Calculated Debye temperature, mean nearest-neighbour distance and bulk modulus of crystals of three elements

The table lists the Debye temperature, mean nearest-neighbour distance and bulk modulus of 11 crystals of three elements. All values come from calculations with SevenNet-0 in SevenNet.

```
crystal	structure	elastic Debye temperature (K)	mean nearest-neighbour distance (Å)	bulk modulus (GPa)
TlBiF4	P-42_1m	137.4	2.324	31.74
In2TeSe	P4/mmm	151.9	3.064	43.03
Cu4ICl3	P-43m	178.1	2.396	53.74
CdSnS3	R32	204.9	2.584	67.04
Nb5VNi2	P-4m2	295.6	2.549	180.84
AlCo2Ag	P-6m2	335.6	2.566	117.25
KMnH3	cubic perovskite	415.8	2.081	38.28
AlNi6Ru	P4/mmm	429.4	2.517	218.40
YNbO4	P2_1	485.3	2.036	141.85
Mg2TaN3	C2/m	512.9	2.147	179.20
TiNbC2	P4/mmm	693.1	2.210	279.68
```

The bulk modulus and the Debye temperature mostly rise together: a higher bulk modulus usually comes with a higher Debye temperature. Compared with KMnH3, CdSnS3 has a higher bulk modulus (67.04 GPa against 38.28 GPa) and still a Debye temperature that is lower (204.9 K against 415.8 K).